### Table of formation energy and Debye temperature for crystals of two elements

None of the numbers below were measured. The formation energy and Debye temperature of these 10 crystals of two elements were calculated with SevenNet-l3i5 in SevenNet. The mean atomic mass is not a calculated result. It follows directly from each crystal's formula.

```
crystal	formation energy (eV/atom)	mean atomic mass (u)	elastic Debye temperature (K)
Co3Cu2 (C2/m)	0.10	60.8	439.1
Co5Ir (C2/m)	0.02	81.1	417.1
Fe2Ni (I4/mmm)	-0.01	56.8	408.3
Co5Ir (Amm2)	0.01	81.1	395.7
SiGe (wurtzite)	0.04	50.4	376.3
Cr3Rh5 (Amm2)	-0.14	83.8	346.1
ScPd3 (Cu3Au type)	-0.86	91.1	306.3
AgPt3 (Cu3Au type)	0.03	173.3	222.9
SnTe (rock salt)	-0.29	123.2	195.1
AuPt (R-3m)	0.03	196.0	188.6
```

No crystal in the table exceeds the Debye temperature of Co3Cu2, at 439.1 K, and none falls below that of AuPt, at 188.6 K. There is a clear tendency here for a higher mean atomic mass to come with a lower Debye temperature. Compare Co5Ir (C2/m) with SiGe. Co5Ir (C2/m) has a higher mean atomic mass, 81.1 u against 50.4 u, and still its Debye temperature, at 417.1 K, is higher than that of SiGe, at 376.3 K. The 3 crystals that contain cobalt have a mean Debye temperature of 417.3 K, compared with 291.9 K for the rest.